The data set covers 12 crystals of space group P-43m. For each of them the Grüneisen parameter, linear thermal expansion coefficient at 300 K and shear modulus were calculated in UPET 0.3.1 with PET-OMAD-S, and the results are listed in the table.

| crystal | Grüneisen parameter at 300 K | linear thermal expansion at 300 K (×10⁻⁶/K) | shear modulus (GPa) |
|---|---|---|---|
| Cu4I3Cl | 1.63 | 17.72 | 16.18 |
| Al3Ga5Au4 | 1.66 | 12.99 | 17.39 |
| Lu3YNi4Sb4 | 1.86 | 11.97 | 54.90 |
| Hf3TiNi4Sn4 | 1.53 | 8.97 | 69.44 |
| Zr3HfNi4Sn4 | 1.61 | 8.93 | 70.12 |
| ZrHf3Ni4Sn4 | 1.50 | 8.50 | 70.33 |
| Zn3CdTe4 | 0.85 | 8.20 | 21.72 |
| Ga3BAs4 | 0.97 | 7.88 | 42.34 |
| Be4SeS3 | 0.78 | 6.20 | 59.59 |
| In3BAs4 | 0.68 | 5.43 | 32.13 |
| In3BP4 | 0.74 | 5.18 | 39.46 |
| Mg3ZnS4 | 0.52 | 4.88 | 19.65 |

Among the crystals listed, the highest shear modulus belongs to ZrHf3Ni4Sn4 (70.33 GPa) and the lowest shear modulus to Cu4I3Cl (16.18 GPa). The shear moduli do not follow the Grüneisen parameters in any clear way across this set.

Splitting the table into the 3 crystals that contain hafnium and all others gives mean shear moduli of 69.96 GPa and 33.71 GPa, respectively. With Grüneisen parameters of 1.63 and 1.61, Cu4I3Cl and Zr3HfNi4Sn4 are almost alike in this respect, yet their shear moduli differ clearly, at 16.18 GPa and 70.12 GPa.